Here we collect calculated effective hole masses for 14 crystals that contain aluminium. The calculations used r2SCAN and were run in VASP. We took the structures as relaxed with PBEsol and did not relax them again. Keep in mind that the mean atomic mass is taken from the formula and is not an outcome of the calculations.

| crystal | mean atomic mass (u) | hole mass (mₑ) |
|---|---|---|
| ScAl3O6 (R3) | 22.2 | 1.20 |
| Al6GaN7 (R3m) | 23.5 | 0.73 |
| Al2GaInO6 (P-3m1) | 33.5 | 1.48 |
| Al2GaInO6 (Cm) | 33.5 | 3.23 |
| ScAl2InN4 (Cm) | 33.7 | 1.32 |
| AlGaInN3 (P3m1) | 42.3 | 0.65 |
| AlInP2 (R3m) | 50.9 | 0.29 |
| GaAl3As4 (Cc) | 56.3 | 0.23 |
| AlBiO3 (R-3c) | 56.8 | 1.04 |
| Al2GaSb2P (Cm) | 66.4 | 0.20 |
| Al2Ga3Sb3P2 (Imm2) | 69.0 | 0.19 |
| Al2Ga2Sb3P (Amm2) | 73.7 | 0.15 |
| Al4GaSb5 (R3m) | 78.6 | 0.17 |
| AlIn2SbAs2 (Imm2) | 88.0 | 0.10 |

The effective hole mass and the mean atomic mass tend to move in opposite directions here: a larger effective hole mass usually comes with a lower mean atomic mass. ScAl2InN4 and Al6GaN7 go against this trend. ScAl2InN4 has the larger effective hole mass of the two (1.32 mₑ against 0.73 mₑ), yet its mean atomic mass (33.7 u) is higher than that of Al6GaN7 (23.5 u).